Formation energy and volume per atom in a set of crystals of three elements

The following table holds calculated values. It gives the formation energy and volume per atom for 9 crystals of three elements. The calculations used PBE in VASP 6.6.1. Unlike the other columns, the mean atomic mass does not come from the calculations. It is read off the formula.

| crystal | structure | mean atomic mass (u) | formation energy (eV/atom) | volume per atom (Å³) |
|---|---|---|---|---|
| MnRuAs | P-62m | 76.98 | −0.197 | 14.8 |
| CoNi3B2 | Fmm2 | 42.77 | −0.265 | 8.7 |
| ScFe6Ge6 | P6/mmm | 62.75 | −0.287 | 13.7 |
| Ga3PN2 | Imm2 | 44.69 | −0.292 | 14.4 |
| LaNi4Sn2 | I4/mcm | 87.30 | −0.429 | 17.0 |
| YGa2N3 | Immm | 45.06 | −0.487 | 11.6 |
| SmGa4Co | Cmcm | 81.36 | −0.504 | 17.6 |
| BaLaBi | I4/mmm | 161.74 | −0.767 | 40.6 |
| NdNiP | P6_3/mmc | 77.97 | −1.164 | 18.4 |

- The highest formation energy belongs to MnRuAs. The lowest formation energy belongs to NdNiP.
- In most cases, the crystal with the higher formation energy has the smaller volume per atom.
- MnRuAs and YGa2N3 go against this tendency. The formation energy of MnRuAs is higher, at −0.197 eV/atom against −0.487 eV/atom. Yet its volume per atom is larger, at 14.8 Å³ against 11.6 Å³.

With PBE, calculated volumes are usually a little too large. This makes the densities a little too low.